## Films that contain tellurium: ionisation energy, minimum direct gap and electron affinity

All values in the table are calculated results: the ionisation energy, minimum direct gap and electron affinity of 8 films that contain tellurium, obtained with PBE+D3 in VASP 6.6.1. The geometries were relaxed first, using PBEsol, and then kept fixed for these calculations.

```
crystal,crystal structure,film,ionisation energy (eV),minimum direct gap (eV),electron affinity (eV)
ZnSnTeC(11-20),R3m,7.6 Å,4.78,0.67,4.313
InAuTe2(11-20),R3m,9.1 Å,4.99,0.80,4.219
BaTe3(100),P-42_1m,15.8 Å,4.95,1.00,4.021
HgZnTe2(11-20),R3m,6.7 Å,5.02,1.11,3.913
Cd5TeSe2S2(100),I-4m2,8.6 Å,5.34,1.13,4.210
TeO2(001),P4_32_12,5.6 Å,5.92,1.40,4.703
MgZnHgTe3(11-20),P3m1,6.7 Å,5.19,1.54,3.650
Zn2CdTe2Se(11-20),P3m1,8.5 Å,5.34,1.65,3.694
```

Zn2CdTe2Se(11-20) comes out with the largest minimum direct gap in the table, 1.65 eV, while ZnSnTeC(11-20) has the smallest, 0.67 eV. When we compare the minimum direct gap with the ionisation energy, we see that a larger minimum direct gap usually comes with a higher ionisation energy. MgZnHgTe3(11-20) and Cd5TeSe2S2(100) depart from this pattern. The minimum direct gap is larger for MgZnHgTe3(11-20) (1.54 eV) than for Cd5TeSe2S2(100) (1.13 eV), yet the ionisation energy of MgZnHgTe3(11-20), at 5.19 eV, is lower than the 5.34 eV found for Cd5TeSe2S2(100).